Calculations with MACE-MPA-0, run in MACE 0.3.16, provide the mean nearest-neighbour distance and density of the 9 crystals of space group Cm below. The mean atomic mass does not come from the calculations. It follows from the formula.

| crystal | mean nearest-neighbour distance (Å) | density (g/cm³) | mean atomic mass (u) |
|---|---|---|---|
| Al4SbAs2P | 2.44 | 3.56 | 51.31 |
| Al2InBAs4 | 2.33 | 4.39 | 59.91 |
| Ga3B3AsN5 | 1.65 | 4.59 | 32.21 |
| ScInO3 | 2.08 | 5.31 | 41.55 |
| NbIn2SbO8 | 1.98 | 5.36 | 47.69 |
| Ga3SbN4 | 1.99 | 5.98 | 48.37 |
| Fe2Co3Ni6Ru | 2.50 | 9.03 | 61.81 |
| VW2SiGe5 | 2.63 | 10.05 | 89.98 |
| TaWN2 | 2.02 | 13.62 | 98.20 |

Of all entries, VW2SiGe5 has the largest mean nearest-neighbour distance (2.63 Å) and Ga3B3AsN5 the smallest mean nearest-neighbour distance (1.65 Å). A higher mean atomic mass generally goes along with a larger mean nearest-neighbour distance in this table, although the trend is not strict. Compared with Al4SbAs2P, TaWN2 has a higher mean atomic mass (98.20 u against 51.31 u) and still a mean nearest-neighbour distance that is smaller (2.02 Å against 2.44 Å). Likewise, Ga3SbN4 has a higher mean atomic mass than ScInO3 (48.37 u against 41.55 u) and still a smaller mean nearest-neighbour distance (1.99 Å against 2.08 Å).